Minimum optical phonon frequency and volume per atom of crystals that contain oxygen: calculated values

Using MACE at the MACE-MPA-0 level, the minimum optical phonon frequency and volume per atom were worked out for 14 crystals that contain oxygen, as the table shows.

| crystal | structure | min. optical phonon at Γ (cm⁻¹) | volume per atom (Å³) |
|---|---|---|---|
| Hf2TiTaO8 | P-4m2 | −130.0 | 10.87 |
| BaAl2SnO6 | I-42m | −202.8 | 11.52 |
| Mg3MnZn2O6 | P3m1 | 55.9 | 12.52 |
| Sr2AlO4 | I4/mmm | 113.7 | 13.38 |
| ErVO4 | I-4m2 | −400.1 | 13.71 |
| MgZnCdO3 | Cm | 83.8 | 13.76 |
| Ti4O | Pm-3m | 85.4 | 13.84 |
| HfWO5 | Amm2 | −109.8 | 14.67 |
| La2LuYO6 | Cm | 64.8 | 14.88 |
| LaCuO2 | R-3m | 112.0 | 18.42 |
| Ba3Tl2O6 | I4/mmm | −57.5 | 19.18 |
| TaNbTl6O8 | Amm2 | −39.0 | 22.56 |
| CsO2 | I4/mmm | 92.7 | 24.40 |
| La4Te3O3 | P2/m | −149.4 | 25.68 |

The minimum optical phonon frequency ranged from −400.1 cm⁻¹ for ErVO4 to 113.7 cm⁻¹ for Sr2AlO4. Knowing the minimum optical phonon frequency of a crystal here said little about its volume per atom. Where the table listed a negative phonon frequency, it was recording an imaginary one. Any imaginary frequency meant that the structure, as arranged here, was not stable.